## On the mean nearest-neighbour distance and surface energy of films with (110) faces that contain copper

This table collects calculated values of mean nearest-neighbour distance and surface energy for 15 films with (110) faces that contain copper. The calculations used PET-OMat-S as implemented in UPET.

```
crystal        crystal structure    film  mean nearest-neighbour distance (Å)  surface energy (J/m²)
Co2Cu(110)                I4/mmm   3.6 Å                               2.3590                  2.171
Fe2NiCu(110)              P4/mmm   7.1 Å                               2.4616                  2.170
AlCoCu(110)                 I4mm   8.0 Å                               2.4245                  1.744
CoCu3(110)                 Fm-3m   8.1 Å                               2.4672                  1.599
NiCu3(110)                  Pmmm   8.3 Å                               2.4904                  1.583
Al2CuRh(110)              P4/mmm   4.2 Å                               2.5666                  1.382
MgTiCu2(110)              P4/mmm   8.8 Å                               2.5662                  1.364
ZnNiCuPt(110)               Pmm2   4.3 Å                               2.5509                  1.333
AlCu(110)                 P4/mmm   4.0 Å                               2.5490                  1.228
Al3CuRu(110)                I4mm   8.8 Å                               2.5472                  1.215
ZnCu(110)              CsCl type   8.2 Å                               2.5721                  1.101
NiCuAgSn(110)              F-43m   6.5 Å                               2.6449                  0.910
Al4CuAu(110)                Cmme  11.0 Å                               2.5425                  0.822
InCuTe2(110)               I-42d   8.9 Å                               2.6171                  0.287
AlCuTe2(110)               I-42d   6.4 Å                               2.5777                  0.281
```

Among these crystals, NiCuAgSn(110) reaches the largest mean nearest-neighbour distance. The crystal with the smallest mean nearest-neighbour distance is Co2Cu(110). Where the surface energy is higher, the mean nearest-neighbour distance is usually smaller. Al2CuRh(110) and Al4CuAu(110) form an exception. The surface energy of Al2CuRh(110) (1.382 J/m²) is higher than that of Al4CuAu(110) (0.822 J/m²). Even so, the mean nearest-neighbour distance of Al2CuRh(110) (2.5666 Å) is larger than that of Al4CuAu(110) (2.5425 Å). The comparison of MgTiCu2(110) and Al3CuRu(110) likewise runs against the tendency. MgTiCu2(110) has a surface energy of 1.364 J/m², which is higher than the 1.215 J/m² of Al3CuRu(110). Its mean nearest-neighbour distance of 2.5662 Å is nevertheless larger than the 2.5472 Å of Al3CuRu(110).